**Lattice parameter c, density and mean nearest-neighbour distance of crystals of space group R-3m that contain dysprosium**

For 6 crystals of space group R-3m that contain dysprosium I ran PET-OMat-S calculations in UPET to get the lattice parameter c, density and mean nearest-neighbour distance. The values are in the table. I took the mean atomic mass from the formula, not from the calculations.

| crystal | c (Å) | density (g/cm³) | mean atomic mass (u) | mean nearest-neighbour distance (Å) |
|---|---|---|---|---|
| NaDyS2 | 20.0331 | 4.52 | 62.40 | 2.7988 |
| KDyS2 | 22.0980 | 4.21 | 66.43 | 2.8803 |
| LiDySe2 | 19.4940 | 5.84 | 81.85 | 2.8502 |
| Dy | 25.7039 | 8.56 | 162.50 | 3.5198 |
| DyAgS2 | 18.4811 | 6.44 | 83.62 | 2.7701 |
| LiDyS2 | 18.5013 | 4.75 | 58.39 | 2.7323 |

As a rough rule, a larger lattice parameter c comes with a larger mean nearest-neighbour distance in these crystals. One exception is NaDyS2: its lattice parameter c is larger than that of LiDySe2 (20.0331 Å against 19.4940 Å), yet its mean nearest-neighbour distance is smaller (2.7988 Å against 2.8502 Å). Going down the group in the series LiDyS2 18.5013 Å, NaDyS2 20.0331 Å, KDyS2 22.0980 Å, the lattice parameter c rises at each step.